This table gives the mean nearest-neighbour distance and density of 10 crystals of space group Amm2 that contain arsenic. The values come from PBEsol calculations run in VASP. No calculation was needed for the mean atomic mass. The formula determines it.

```
crystal,mean nearest-neighbour distance (Å),density (g/cm³),mean atomic mass (u)
B4AsP2N,1.790,3.784,24.26
Cd2Ag2AsPO8,1.810,6.212,48.17
AlB3As4,2.128,4.676,44.89
V2AsP,2.392,6.260,51.95
Al2In2As3P,2.472,4.533,67.42
AlIn3As2P2,2.496,4.768,72.90
Ga4Sb3As,2.555,5.514,89.89
Al4Sb3As,2.574,4.113,68.52
In4Sb3As,2.735,5.654,112.44
Ba2AuPtAs2,2.813,8.710,136.09
```

- A higher mean atomic mass tends to go with a larger mean nearest-neighbour distance. The rule does not hold for every pair.
- Cd2Ag2AsPO8 and AlB3As4 form an exception. The mean atomic mass of Cd2Ag2AsPO8 is 48.17 u, against 44.89 u for AlB3As4. The mean nearest-neighbour distance of Cd2Ag2AsPO8 is 1.810 Å, which is smaller than the 2.128 Å of AlB3As4.
- Consider the series Al4Sb3As 2.574 Å, Ga4Sb3As 2.555 Å, In4Sb3As 2.735 Å. One element moves down its group, but the mean nearest-neighbour distance shows no steady trend.
- The largest value of the mean nearest-neighbour distance is 2.813 Å, for Ba2AuPtAs2. The smallest is 1.790 Å, for B4AsP2N.